**A table of longitudinal speed of sound and shear modulus for crystals that contain indium**

The table below collects the longitudinal speed of sound and shear modulus for 16 crystals that contain indium, computed with PET-MAD-S 1.6 in UPET. The mean atomic mass column isn't a calculated result, since it simply follows from the formula.

```
crystal	longitudinal speed of sound (km/s)	mean atomic mass (u)	shear modulus (GPa)
Sc3Ga2InN6 (C2)	7.9	39.43	118
Y2ScInN4 (Cm)	7.0	49.20	101
In4CN3 (Pm-3m)	6.0	64.16	90
InB3As4 (P-43m)	5.9	55.87	65
Al2In4PN5 (P3m1)	6.0	51.19	55
NbInS2O2 (Cmmm)	6.2	50.64	52
GaIn2AsP2 (Cm)	4.8	72.71	35
Al5InSbAs5 (Pm)	5.1	62.18	34
Al5InSb2As4 (Pm)	4.9	66.08	32
Al2In3Sb2P3 (Cm)	4.7	73.49	30
Ga2InSb2As (Imm2)	4.0	95.45	28
InAu2Sb (P-6m2)	3.2	157.63	25
Mg4AlIn3 (R-3m)	4.2	58.58	22
Al2GaIn5Sb8 (Imm2)	3.7	104.49	22
In2AuSn2Sb (R3m)	3.0	130.97	14
CaAlInTe2S2 (C2)	3.4	71.60	12
```

Of all the crystals here, Sc3Ga2InN6 gives the highest shear modulus, 118 GPa, and CaAlInTe2S2 the lowest shear modulus, 12 GPa. Most of the time, the crystal with the higher longitudinal speed of sound is also the one with the higher shear modulus. Take NbInS2O2 and InB3As4, though. The longitudinal speed of sound of NbInS2O2 is higher, 6.2 km/s to 5.9 km/s, but its shear modulus, at 52 GPa, is lower than the 65 GPa of InB3As4.